This table holds calculated volume per atom and formation energy for 15 crystals of space group Immm. The method was MACE-MPA-0, and the program was MACE 0.3.16. Mean atomic mass comes from the formula, not from the calculations.

```
crystal    volume per atom (Å³)  formation energy (eV/atom)  mean atomic mass (u)
Zr2HfO6                  11.253                     -3.5205                  50.8
ZrHf2SnO8                12.893                     -3.1558                  57.9
Mg3Cd2O5                 11.288                     -2.1036                  37.8
LuY2N3                   14.381                     -1.7929                  65.8
Ti4VCN4                   9.431                     -1.5214                  31.0
Zr3V2N5                  11.069                     -1.3883                  44.6
Hf2MoN3                  11.359                     -1.3183                  82.5
Y3Sb2P                   27.448                     -1.2836                  90.2
ZrNb2N3                  11.478                     -1.2115                  53.2
TaNb2N3                  11.190                     -0.9515                  68.1
Nb2VN3                   10.254                     -0.9318                  46.5
TaNb2P3                  15.122                     -0.5541                  76.6
SnPb2Se2S                28.521                     -0.5130                 120.5
Ni2Pt                    12.681                     -0.0678                 104.2
NiCu2                    11.592                      0.0250                  61.9
```

A larger volume per atom usually goes with a higher mean atomic mass in this table. The trend fails for ZrHf2SnO8 against Hf2MoN3. Volume per atom: 12.893 Å³ and 11.359 Å³. Mean atomic mass: 57.9 u and 82.5 u. The mean atomic mass of ZrHf2SnO8 is lower despite the larger volume per atom. The volume per atom is largest for SnPb2Se2S and smallest for Ti4VCN4. The two values are 28.521 Å³ and 9.431 Å³. Mg3Cd2O5 and Hf2MoN3 nearly match in volume per atom (11.288 Å³, 11.359 Å³). In mean atomic mass they are well apart (37.8 u, 82.5 u).